**Table of density of states near the Fermi level and Fermi velocity for crystals of space group R3m**

We calculate the density of states near the Fermi level and Fermi velocity of 9 crystals of space group R3m with r2SCAN+rVV10 in VASP, and the table below gives the results. These calculations start from structures that we relax beforehand with r2SCAN.

\begin{tabular}{lrr}
\hline
crystal & DOS within 0.2 eV of the Fermi level (states/eV per atom) & mean Fermi velocity (×10⁵ m/s) \\
\hline
NbWSiC & 0.8 & 4.01 \\
WSiC2 & 0.4 & 3.49 \\
YNbCS & 0.2 & 3.20 \\
Mn2NiCu & 1.2 & 2.47 \\
HfVCN & 0.4 & 4.07 \\
NbVCO & 0.4 & 4.60 \\
ScNbCS & 0.3 & 3.24 \\
SrZrPI & 0.4 & 1.58 \\
GePb2C & 0.2 & 5.78 \\
\hline
\end{tabular}

The Fermi velocity is highest for GePb2C, at 5.78 ×10⁵ m/s, and lowest for SrZrPI, at 1.58 ×10⁵ m/s. For these crystals, the density of states near the Fermi level tells us little about the Fermi velocity: the two show no clear relation.